**Films that contain tin: work function and surface energy**

The table below gathers 10 films that contain tin and gives their work function and surface energy, all calculated with PBEsol in GPAW.

```
crystal          crystal structure    film  work function (eV)  surface energy (J/m²)
Pd3Sn(111)              Cu3Au type   6.9 Å                 4.8                    1.4
Au2SnTe3(100)                 Imm2   6.8 Å                 4.7                    0.3
CuSnO2(100)                 P4/nmm   7.7 Å                 4.6                    0.5
InCu2Au2Sn(100)               I4mm   6.0 Å                 4.6                    1.0
GaSnTe2(110)                P4/mmm  15.2 Å                 4.6                    0.2
Cu3Sn(0001)               P6_3/mmc   4.2 Å                 4.5                    1.1
CuAuSn2(11-20)               P-6m2   4.2 Å                 4.5                    0.8
Sn3Se2S(10-10)               P-3m1   3.6 Å                 4.4                    0.5
Al3Sn(100)                  I4/mmm   8.5 Å                 4.3                    0.7
Sn2PbS3(11-20)               P-3m1   6.1 Å                 4.1                    0.6
```

GaSnTe2(110) has the lowest surface energy in the table (0.2 J/m²), and Pd3Sn(111) the highest (1.4 J/m²). The surface energy and the work function show no clear connection in this table.